Here we look at 7 crystals of space group P-3m1. For each one, the table gives the maximum atomic spin moment and degree of spin polarisation near the Fermi level, calculated with PW91 using FLEUR MaX-R8.1. These calculations did not relax the structures themselves. The structures had already been relaxed with PBEsol.

```json
[
  {"crystal": "LuScMn2O6", "max. spin moment of an atom (μB)": 3.231, "degree of spin polarisation (%)": 21.5},
  {"crystal": "NbMnAs2", "max. spin moment of an atom (μB)": 2.239, "degree of spin polarisation (%)": 22.8},
  {"crystal": "Co2Ru", "max. spin moment of an atom (μB)": 1.372, "degree of spin polarisation (%)": 23.1},
  {"crystal": "Co2W", "max. spin moment of an atom (μB)": 1.250, "degree of spin polarisation (%)": 40.5},
  {"crystal": "FeCo2", "max. spin moment of an atom (μB)": 2.295, "degree of spin polarisation (%)": 44.4},
  {"crystal": "Co2Pd", "max. spin moment of an atom (μB)": 1.800, "degree of spin polarisation (%)": 60.0},
  {"crystal": "Nd2Se3", "max. spin moment of an atom (μB)": 3.115, "degree of spin polarisation (%)": 100.0}
]
```

The degree of spin polarisation near the Fermi level spans a range from 21.5 % for LuScMn2O6 up to 100.0 % for Nd2Se3. These are the lowest and highest values in the table. If we compare the maximum atomic spin moment with the degree of spin polarisation near the Fermi level, no clear pattern appears. Knowing one of them here does not tell us much about the other.